Crystals of space group Cm, calculated formation energy and band gap

This table covers 16 crystals of space group Cm. Listed are formation energy and band gap, calculated at the r2SCAN+D3(BJ) level with VASP.

| crystal | formation energy (eV/atom) | band gap (eV) |
|---|---|---|
| Zr2Hf3SeS9 | -1.8498 | 1.073 |
| Hf4Se3S5 | -1.7692 | 1.098 |
| ZrHf3Te3Se3S2 | -1.4216 | 0.000 |
| Zr2HfSnSe8 | -1.2651 | 0.371 |
| TaMoS4 | -1.1512 | 0.000 |
| Ta2WMoS8 | -1.1303 | 0.000 |
| Hf2Sn2Se5S3 | -1.0816 | 0.984 |
| W4TeSe6S | -0.5801 | 0.977 |
| InBiS3 | -0.5370 | 1.489 |
| Al2GaTl3TeSe5 | -0.5205 | 0.982 |
| ZrSn3Te8 | -0.3500 | 0.000 |
| AgCNO | -0.2719 | 2.605 |
| Bi5SbTe8S | -0.2538 | 0.766 |
| Hg4Se3S | -0.2095 | 1.256 |
| As2Te2S | 0.0023 | 0.295 |
| AsP5 | 0.0336 | 0.389 |

Across these crystals, band gap and formation energy vary without a clear connection. Some of these crystals exist only on paper. Calculations of this kind cannot show whether all of them can be made.